# Minimum direct gaps across crystals that contain arsenic

For 11 crystals that contain arsenic I calculated the minimum direct gaps with PBEsol, using PySCF. The results are in the table below. Structure relaxation was done earlier with PBE, and I kept those structures here. I took the mean atomic mass straight from the formula, not from the calculations.

```
crystal      structure  minimum direct gap (eV)  mean atomic mass (u)
RuAsP           Pmn2_1                      0.9                  69.0
Al2InAs2P         Imm2                      1.2                  58.3
Al3SbAs2         I-4m2                      1.0                  58.8
AlBSbAs            R3m                      1.1                  58.6
Al12Sb3As8P         Cm                      1.3                  55.0
AlInAsP           Pmm2                      0.8                  61.9
AlInAs2            R3m                      0.3                  72.9
Ga2AsP           P-4m2                      0.7                  61.3
OsAsP           Pmn2_1                      1.0                  98.7
AlIn3AsP3          R3m                      0.7                  67.4
Al2AsP           P-4m2                      1.4                  40.0
```

On the whole, mean atomic mass falls as minimum direct gap rises in this table, with some exceptions. OsAsP does not fit the trend. Compared with Ga2AsP, its minimum direct gap is larger (1.0 eV against 0.7 eV), while its mean atomic mass is higher (98.7 u against 61.3 u).

Minimum direct gap ranges from 0.3 eV for AlInAs2 up to 1.4 eV for Al2AsP. For the crystals that contain indium, 4 in all, the minimum direct gap averages 0.8 eV. For the remaining ones it averages 1.1 eV.